The volume per atom, formation energy and density shown below were not measured but calculated, with PBEsol in SIESTA, for 6 crystals that contain nickel. The mean atomic mass in the table is not a result of the calculations. It follows directly from the chemical formula.

| crystal | volume per atom (Å³) | formation energy (eV/atom) | density (g/cm³) | mean atomic mass (u) |
|---|---|---|---|---|
| Al5NiCu4 (C2/m) | 13.40 | -0.32 | 5.551 | 45 |
| Co4NiPdS8 (F-43m) | 14.62 | -0.55 | 5.334 | 47 |
| GaNi6Si2 (P-62m) | 10.97 | -0.51 | 8.042 | 53 |
| CoNi5 (C2/m) | 10.41 | 0.00 | 9.370 | 59 |
| NiPdSiGe (Pmn2_1) | 14.00 | -0.44 | 7.883 | 66 |
| In4Ni5Cu2Ag2Pd3 (Cm) | 14.40 | -0.10 | 10.197 | 88 |

If we sort the table by formation energy, CoNi5 comes out on top with 0.00 eV/atom, and Co4NiPdS8 sits at the bottom with -0.55 eV/atom. The density and the formation energy generally go up together here: where the density is higher, the formation energy is usually higher too. We should not expect the rule to hold for every pair. For GaNi6Si2 and Al5NiCu4, the density values are 8.042 g/cm³ and 5.551 g/cm³, so GaNi6Si2 has the higher one, but the formation energy values are -0.51 eV/atom and -0.32 eV/atom, and the formation energy of GaNi6Si2 is lower.